Computed density and volume per atom for crystals of three elements

For 13 crystals of three elements, we calculated the density and volume per atom with PBE in GPAW, and the results are collected in the table below. Mean atomic masses were taken from the formulas and are not results of the calculations.

| crystal | structure | density (g/cm³) | volume per atom (Å³) | mean atomic mass (u) |
|---|---|---|---|---|
| NaPH6 | R-3m | 1.419 | 8.778 | 8 |
| CaTiS3 | P4mm | 2.539 | 24.088 | 37 |
| Si5GeSn4 | Cm | 4.339 | 26.326 | 69 |
| Ga4SbP3 | P-43m | 4.402 | 23.275 | 62 |
| Si5Sn2Pb | Pm | 4.623 | 26.268 | 73 |
| BaB2H2 | P-3m1 | 4.659 | 11.475 | 32 |
| Sn2SbCl | R-3m | 5.378 | 30.459 | 99 |
| In3BAs4 | Pm | 5.446 | 24.963 | 82 |
| LiGa6Pd | P4/mmm | 5.814 | 18.983 | 66 |
| SiSn2Pb | R3m | 5.823 | 33.700 | 118 |
| CaNi2As2 | I4/mmm | 6.053 | 16.862 | 61 |
| Y2CoSn8 | P4/mmm | 7.293 | 24.559 | 108 |
| LuTaO4 | P2/c | 9.107 | 12.760 | 70 |

The volume per atom ranges from 8.778 Å³ for NaPH6 to 33.700 Å³ for SiSn2Pb. With few exceptions, the volume per atom is larger where the mean atomic mass is higher. One departure from this trend involves LuTaO4 and CaTiS3: although the mean atomic mass of LuTaO4 is higher (70 u versus 37 u), its volume per atom, 12.760 Å³, is smaller than that of CaTiS3, 24.088 Å³. In Y2CoSn8 and Si5GeSn4 we find one more exception: Y2CoSn8 has the higher mean atomic mass (108 u vs. 69 u), while its volume per atom is smaller (24.559 Å³ vs. 26.326 Å³). For the 5 entries that contain tin, the mean volume per atom is 28.262 Å³, against 17.648 Å³ for the others. Si5GeSn4 and LuTaO4 have nearly the same mean atomic mass (69 u and 70 u) but clearly different volumes per atom (26.326 Å³ and 12.760 Å³).